Using CP2K, the lattice parameter b and mean nearest-neighbour distance of the 9 crystals of space group Pm that contain selenium collected in this table were computed with LDA. As for the mean atomic mass, it is fixed by the formula and does not depend on the calculations.

| crystal | mean atomic mass (u) | b (Å) | mean nearest-neighbour distance (Å) |
|---|---|---|---|
| Pb6Te2Se3S | 147.28 | 4.306 | 3.0002 |
| Bi2Sb2Te3Se3 | 128.12 | 4.194 | 2.9337 |
| Sn6Te2Se3S | 103.04 | 4.229 | 2.8609 |
| Sb4Te2Se3S | 101.12 | 4.077 | 2.8068 |
| Ge6Te2Se3S | 80.00 | 3.950 | 2.6582 |
| ZnHg3Te2Se2 | 135.04 | 4.341 | 2.6041 |
| ZnCd2HgSe4 | 100.83 | 4.184 | 2.5233 |
| ZnCd3Se4 | 89.81 | 4.171 | 2.5189 |
| Fe2TeSe3 | 79.37 | 3.610 | 2.3565 |

Across the table, the lattice parameter b ranges from 3.610 Å for Fe2TeSe3 to 4.341 Å for ZnHg3Te2Se2. Crystals with a larger lattice parameter b tend to have a higher mean atomic mass as well. An exception is Sn6Te2Se3S: its lattice parameter b (4.229 Å) is larger than that of Bi2Sb2Te3Se3 (4.194 Å), yet its mean atomic mass, 103.04 u, is lower than that of Bi2Sb2Te3Se3 (128.12 u). The series Ge6Te2Se3S 3.950 Å, Sn6Te2Se3S 4.229 Å, Pb6Te2Se3S 4.306 Å shows a steady rise of the lattice parameter b as one element is exchanged for those below it in its group. It should be kept in mind that such calculations do not tell whether every one of these crystals can be made. Several exist only on paper.